The table lists the transverse speed of sound, elastic constant C11, shear modulus and c-axis lattice thermal conductivity at 300 K of 8 crystals of space group I-4, calculated with PET-OMat-S in UPET 0.3.1.

| crystal | transverse speed of sound (km/s) | C11 (GPa) | shear modulus (GPa) | c-axis lattice thermal conductivity at 300 K (W/(m K)) |
|---|---|---|---|---|
| Al2GaBN4 | 5.94 | 349 | 145.67 | 48.9 |
| BPO4 | 5.05 | 154 | 68.00 | 42.4 |
| BAsO4 | 3.55 | 114 | 43.42 | 40.6 |
| ScAl2GaN4 | 4.49 | 237 | 79.24 | 35.7 |
| Sc2AlGaN4 | 3.98 | 212 | 62.00 | 35.1 |
| Zn2GeSnAs4 | 2.51 | 82 | 32.65 | 11.3 |
| LiSnBO4 | 3.17 | 141 | 41.45 | 7.4 |
| LiPbBO4 | 2.45 | 125 | 33.82 | 6.3 |

At the two ends of the shear modulus range are Al2GaBN4, with 145.67 GPa, and Zn2GeSnAs4, with 32.65 GPa. Sorting by shear modulus roughly sorts by transverse speed of sound too: a higher shear modulus mostly goes with a higher transverse speed of sound. ScAl2GaN4 goes against this tendency. Its shear modulus is higher than that of BPO4 (79.24 GPa against 68.00 GPa), yet its transverse speed of sound is lower (4.49 km/s against 5.05 km/s). Crystals that contain gallium (3 of them) average 95.64 GPa in shear modulus, compared with 43.87 GPa for the remaining entries.

A calculated structure is not proof that a crystal can be made. Several of the crystals here are known only from calculations.